## Calculated maximum zone-centre phonon frequency without LO shift and mean nearest-neighbour distance of crystals that contain boron

This table holds 11 crystals that contain boron. For each one it gives the maximum zone-centre phonon frequency without LO shift and mean nearest-neighbour distance, as calculated with SevenNet-l3i5 in SevenNet.

| crystal | max. phonon at Γ, no LO shift (cm⁻¹) | mean nearest-neighbour distance (Å) |
|---|---|---|
| InB4Sb5 (Cm) | 535 | 2.331 |
| LiSiBS4 (I-4) | 610 | 2.046 |
| Fe2WB3 (Cmcm) | 760 | 1.984 |
| Fe3NiB4 (Imm2) | 762 | 1.952 |
| MgFeB4 (P6/mmm) | 780 | 1.932 |
| Mn4FeNiB4 (C2/m) | 819 | 1.992 |
| MnCrB8 (P2/m) | 918 | 1.788 |
| NbReB4 (P-6m2) | 956 | 1.950 |
| B7SbN6 (I-4m2) | 1116 | 1.627 |
| RbHg2BO3F2 (R32) | 1196 | 1.922 |
| RbMg2BO3F2 (R32) | 1239 | 1.789 |

The table shows a trend. When the mean nearest-neighbour distance is larger, the maximum zone-centre phonon frequency without LO shift is mostly lower. Among the departures from this tendency is Mn4FeNiB4. Its mean nearest-neighbour distance of 1.992 Å exceeds the 1.952 Å of Fe3NiB4, whereas its maximum zone-centre phonon frequency without LO shift (819 cm⁻¹) is higher than the 762 cm⁻¹ found for Fe3NiB4. The same happens with RbHg2BO3F2 and MnCrB8. Here RbHg2BO3F2 has the larger mean nearest-neighbour distance (1.922 Å, while MnCrB8 has 1.788 Å). Still, RbHg2BO3F2 has the higher maximum zone-centre phonon frequency without LO shift: 1196 cm⁻¹ against 918 cm⁻¹. Compare MnCrB8 with RbMg2BO3F2. Their mean nearest-neighbour distance is close, 1.788 Å and 1.789 Å. But the maximum zone-centre phonon frequency without LO shift is 918 cm⁻¹ for MnCrB8 and 1239 cm⁻¹ for RbMg2BO3F2. Of all crystals here, InB4Sb5 has the largest mean nearest-neighbour distance. Its value is 2.331 Å. The smallest mean nearest-neighbour distance belongs to B7SbN6, with 1.627 Å.

The calculations say nothing about whether each crystal can be made. Some of them exist only on paper.